Calculated densities of states near the Fermi level for crystals of space group Cm

This table reports calculated densities of states near the Fermi level for 10 crystals of space group Cm. The calculations used PBEsol in SIESTA 5.4.2. Before these calculations, all structures were relaxed with PBE. The mean atomic mass requires no calculation, since it is fixed by the chemical formula.

| crystal | mean atomic mass (u) | DOS within 0.2 eV of the Fermi level (states/eV per atom) |
|---|---|---|
| Al3Cu4AgPt2 | 83 | 0.4 |
| Si3GeC4 | 26 | 0.2 |
| GaInSb2 | 107 | 0.4 |
| ZnCdCo2O4 | 45 | 0.5 |
| Si2GeSnC2 | 45 | 0.1 |
| FeSnBi2O6 | 69 | 0.3 |
| ZnAl | 46 | 0.3 |
| W2MoSi3Ge3 | 85 | 0.2 |
| MnFe5Co | 56 | 1.0 |
| NiSnBi2O6 | 69 | 0.1 |

Averaged over the 3 crystals that contain tin, the density of states near the Fermi level is 0.2 states/eV per atom. For the remaining crystals, the mean is 0.4 states/eV per atom. The table reveals no consistent connection between density of states near the Fermi level and mean atomic mass.